Maximum zone-centre phonon frequency without LO shift, minimum optical phonon frequency, mean nearest-neighbour distance and density for crystals that contain palladium: calculated values

The table below lists maximum zone-centre phonon frequency without LO shift, minimum optical phonon frequency, mean nearest-neighbour distance and density for 9 crystals that contain palladium, all calculated with PET-OMat-S in UPET.

```
crystal      structure  max. phonon at Γ, no LO shift (cm⁻¹)  min. optical phonon at Γ (cm⁻¹)  mean nearest-neighbour distance (Å)  density (g/cm³)
Fe2NiPdB2         Fmm2                                 482.9                             -167                               2.1881             8.49
CePd2P2         I4/mmm                                 400.4                               76                               2.5176             8.08
NiPd             P-3m1                                 265.8                               64                               2.5306            10.32
Fe2NiPd           P3m1                                 284.5                              -71                               2.5414             9.11
Fe6CoPd           Amm2                                 294.6                              119                               2.4798             8.48
Cu3Au4PdSn4       C2/m                                 183.2                               20                               2.7188            11.41
CoPd2Si6          Immm                                 345.1                               85                               2.3667             5.44
Ni3Pd             R-3m                                 284.4                               79                               2.4949             9.70
InNiCuPd         F-43m                                 196.7                              126                               2.6686             9.75
```

On the whole, a crystal with a higher density usually has a lower maximum zone-centre phonon frequency without LO shift. The tendency does not hold for Fe2NiPdB2 and CoPd2Si6. The density is 8.49 g/cm³ for Fe2NiPdB2 and 5.44 g/cm³ for CoPd2Si6, while the maximum zone-centre phonon frequency without LO shift is 482.9 cm⁻¹ and 345.1 cm⁻¹ respectively, so the maximum zone-centre phonon frequency without LO shift of Fe2NiPdB2 is higher. Fe2NiPdB2 and Fe6CoPd have nearly the same density (8.49 g/cm³ and 8.48 g/cm³), but clearly different maximum zone-centre phonon frequencies without LO shift: 482.9 cm⁻¹ against 294.6 cm⁻¹.

In the table, a negative frequency marks an imaginary one. An imaginary frequency means the structure is not stable in this form.